This brief covers 10 crystals that contain selenium. Their shear modulus, formation energy and bulk modulus, as listed in the table, were calculated with LDA in the unnamed code.

| crystal | structure | shear modulus (GPa) | formation energy (eV/atom) | bulk modulus (GPa) |
|---|---|---|---|---|
| GeSnPb2Se4 | P4/mmm | 36 | -0.385 | 60.31 |
| Sn2Pb2Se3S | I4/mmm | 33 | -0.498 | 60.40 |
| Sn2SeS3 | R-3m | 27 | -0.460 | 42.95 |
| CaSeS | Cc | 25 | -1.414 | 54.33 |
| Mg2Zn3CdSe6 | P31m | 21 | -0.813 | 60.24 |
| ZnCd3Te3Se | R3m | 18 | -0.402 | 50.95 |
| Ba4SeS7 | P1 | 13 | -1.583 | 44.23 |
| BaSeS | Cc | 13 | -1.499 | 42.16 |
| Ba2Se3S | Pc | 13 | -1.462 | 40.38 |
| Ba4Se3S5 | P1 | 13 | -1.527 | 42.80 |

Among the crystals listed, Sn2Pb2Se3S has the highest bulk modulus (60.40 GPa) and Ba2Se3S the lowest (40.38 GPa). Crystals with a higher shear modulus tend to have a higher bulk modulus as well. The tendency does not hold for Sn2SeS3 and Mg2Zn3CdSe6. Although Sn2SeS3 has a higher shear modulus (27 GPa, against 21 GPa for Mg2Zn3CdSe6), its bulk modulus of 42.95 GPa is lower than the 60.24 GPa of Mg2Zn3CdSe6.